# Table of crystals that contain germanium with effective electron mass, band gap and effective hole mass

Below are 12 crystals that contain germanium. The columns give their effective electron mass, band gap and effective hole mass. These values come from PBEsol calculations in Quantum ESPRESSO. The column for mean atomic mass needs no calculation. It follows directly from the formula.

<table>
<tr><th>crystal</th><th>structure</th><th>electron mass (mₑ)</th><th>band gap (eV)</th><th>hole mass (mₑ)</th><th>mean atomic mass (u)</th></tr>
<tr><td>Ti4NiPt3Ge4</td><td>R3m</td><td>2.1</td><td>0.836</td><td>0.80</td><td>94</td></tr>
<tr><td>GePbC2</td><td>P-4m2</td><td>0.1</td><td>0.448</td><td>0.12</td><td>76</td></tr>
<tr><td>GeSnSeS</td><td>Pmc2_1</td><td>0.2</td><td>0.589</td><td>0.31</td><td>76</td></tr>
<tr><td>Hf2GeN4</td><td>R3m</td><td>0.2</td><td>0.355</td><td>0.87</td><td>69</td></tr>
<tr><td>Hf3GeO8</td><td>Immm</td><td>0.5</td><td>2.219</td><td>1.85</td><td>61</td></tr>
<tr><td>Hf3GeO8</td><td>C2/m</td><td>0.5</td><td>2.421</td><td>2.00</td><td>61</td></tr>
<tr><td>HfGeN2O</td><td>Cc</td><td>0.6</td><td>3.422</td><td>2.93</td><td>59</td></tr>
<tr><td>Ti4Ni4SiGe3</td><td>P-43m</td><td>0.9</td><td>0.702</td><td>0.91</td><td>56</td></tr>
<tr><td>HfGeO4</td><td>P2_12_12</td><td>0.4</td><td>3.124</td><td>1.54</td><td>53</td></tr>
<tr><td>GeC</td><td>R-3m</td><td>0.3</td><td>0.419</td><td>0.31</td><td>42</td></tr>
<tr><td>ZrTiGe2O6</td><td>I4mm</td><td>0.4</td><td>1.511</td><td>0.64</td><td>38</td></tr>
<tr><td>ZnGeO3</td><td>R3c</td><td>0.2</td><td>1.698</td><td>2.47</td><td>37</td></tr>
</table>

Crystals with a larger effective hole mass mostly have a larger band gap as well. This is a tendency, not a strict rule. An exception: Hf2GeN4 has an effective hole mass of 0.87 mₑ, above the 0.31 mₑ of GeSnSeS. Its band gap, 0.355 eV, is smaller than the 0.589 eV of GeSnSeS. Among the crystals here, 6 contain oxygen. For these, the effective hole mass averages 1.91 mₑ. For all others it averages 0.55 mₑ. Of all crystals here, HfGeN2O has the largest effective hole mass. Its value is 2.93 mₑ. The smallest effective hole mass is that of GePbC2, at 0.12 mₑ.

Band gaps calculated with PBEsol are usually smaller than measured ones.